Here we look at 11 crystals of space group R3m. Their density, mean nearest-neighbour distance, band gap and density of states near the Fermi level were calculated with r2SCAN, using the unnamed code, and are given in the table.

```
crystal     density (g/cm³)  mean nearest-neighbour distance (Å)  band gap (eV)  DOS within 0.2 eV of the Fermi level (states/eV per atom)
TaWMoC2              13.409                                2.146            0.0                                                       0.48
HfTaVC2              11.555                                2.159            0.0                                                       0.36
TaVMoC2              10.214                                2.113            0.0                                                       0.61
CoNi3Ag4              9.814                                2.625            0.0                                                       0.66
TiWGeC                9.757                                2.262            0.0                                                       0.57
VWPC                  9.545                                2.181            0.0                                                       0.49
CoNi3Cu4              9.219                                2.472            0.0                                                       0.70
Ga2InB2Sb5            5.736                                2.456            0.0                                                       0.08
In5As4N               5.723                                2.497            0.0                                                       0.07
LaY                   5.382                                3.614            0.0                                                       1.45
Si7Pb3                5.315                                2.476            0.0                                                       0.06
```

- The largest mean nearest-neighbour distance we found belongs to LaY, at 3.614 Å. The smallest belongs to TaVMoC2, at 2.113 Å.
- Crystals with a larger mean nearest-neighbour distance mostly have a lower density.
- One case that goes against this is CoNi3Ag4 compared with Ga2InB2Sb5. With a mean nearest-neighbour distance of 2.625 Å against 2.456 Å, CoNi3Ag4 has the larger mean nearest-neighbour distance, but its density of 9.814 g/cm³ is higher than the 5.736 g/cm³ of Ga2InB2Sb5.